# Calculated lattice parameter b and lattice parameter a of crystals of space group Pc that contain selenium

For 8 crystals of space group Pc that contain selenium, the lattice parameter b and lattice parameter a were calculated with SevenNet-0. The calculations were performed with SevenNet, and the results are collected in the table.

```
crystal,b (Å),a (Å)
Li2MgSnSe2S2,7.143,6.680
HfVSe4,6.176,6.412
ZrVSe4,6.581,6.359
SnSeS,8.491,6.779
ZrHfSe4,6.816,6.436
Li2MgSnSe4,7.275,6.860
HfTiSe4,6.288,6.451
Li2MgSnSe3S,7.225,6.763
```

In general, a larger lattice parameter a is accompanied by a larger lattice parameter b. An exception to this trend is HfVSe4: its lattice parameter a is larger than that of ZrVSe4 (6.412 Å vs 6.359 Å), yet its lattice parameter b is smaller (6.176 Å vs 6.581 Å). Averaged over the 4 crystals that contain tin, the lattice parameter a is 6.771 Å. For the other crystals, the average is 6.415 Å. The largest lattice parameter a in the table is found for Li2MgSnSe4, at 6.860 Å, and the smallest for ZrVSe4, at 6.359 Å.